# Crystals that contain caesium: density and volume per atom

The density and volume per atom of 12 crystals that contain caesium were calculated with r2SCAN, using VASP 6.6.1, and are collected in the table. Unlike the other columns, the mean atomic mass comes directly from the formula.

```
crystal        structure  mean atomic mass (u)  density (g/cm³)  volume per atom (Å³)
CsCl                R-3m                 84.18             3.23                  43.2
CsH            rock salt                 66.96             3.41                  32.6
CsH                 I4mm                 66.96             3.42                  32.5
Cs3Hg         Cu3Au type                149.83             3.44                  72.3
CsBr           rock salt                106.41             3.60                  49.1
CsC            CsCl type                 72.46             3.69                  32.7
CsCl           CsCl type                 84.18             3.93                  35.6
CsPbCl3             R-3m                 89.29             4.10                  36.2
CsPbCl3              R32                 89.29             4.10                  36.1
CsI            CsCl type                129.91             4.38                  49.2
CsAs           CsCl type                103.92             4.42                  39.0
Cs7Pb7BiBr24          P1                115.58             4.60                  41.7
```

There is a general tendency for the mean atomic mass to increase with the volume per atom. CsCl (R-3m) and CsPbCl3 (R-3m) go against this: CsCl (R-3m) has the larger volume per atom (43.2 Å³ against 36.2 Å³), yet its mean atomic mass is lower (84.18 u against 89.29 u). The extremes of volume per atom are Cs3Hg with 72.3 Å³ and CsH (I4mm) with 32.5 Å³.